### Films with (100) faces: calculated work function and mean nearest-neighbour distance

The table below lists the work function and mean nearest-neighbour distance of 9 films with (100) faces. All values were calculated with PBE in Quantum ESPRESSO.

| crystal | crystal structure | film | work function (eV) | mean nearest-neighbour distance (Å) |
|---|---|---|---|---|
| TiNiSi(100) | Pnma | 9.2 Å | 4.70 | 2.380 |
| LiSc2Ga2(100) | P4/mbm | 6.9 Å | 3.40 | 2.709 |
| Ti3Nb(100) | I4/mmm | 6.0 Å | 4.00 | 2.727 |
| RuCS(100) | Pmn2_1 | 4.3 Å | 4.59 | 1.837 |
| WMoSi4(100) | C2/m | 3.9 Å | 4.47 | 2.509 |
| Sc2Al3GaN6(100) | C2/m | 4.5 Å | 3.42 | 2.012 |
| Co3NiPd2O6(100) | C2/m | 14.2 Å | 5.01 | 1.893 |
| LaScSi(100) | I4/mmm | 8.7 Å | 2.97 | 2.890 |
| TiNbP2(100) | Imm2 | 9.9 Å | 4.57 | 2.462 |

At the two ends of the range in work function are Co3NiPd2O6(100), with 5.01 eV, and LaScSi(100), with 2.97 eV. In most cases, a larger mean nearest-neighbour distance goes together with a smaller work function. A comparison of WMoSi4(100) with Sc2Al3GaN6(100) runs against this tendency: WMoSi4(100) has a larger mean nearest-neighbour distance (2.509 Å against 2.012 Å), and yet its work function, 4.47 eV, is larger than the 3.42 eV of Sc2Al3GaN6(100). The mean work function is 3.26 eV for the 3 crystals that contain scandium and 4.56 eV for all other entries.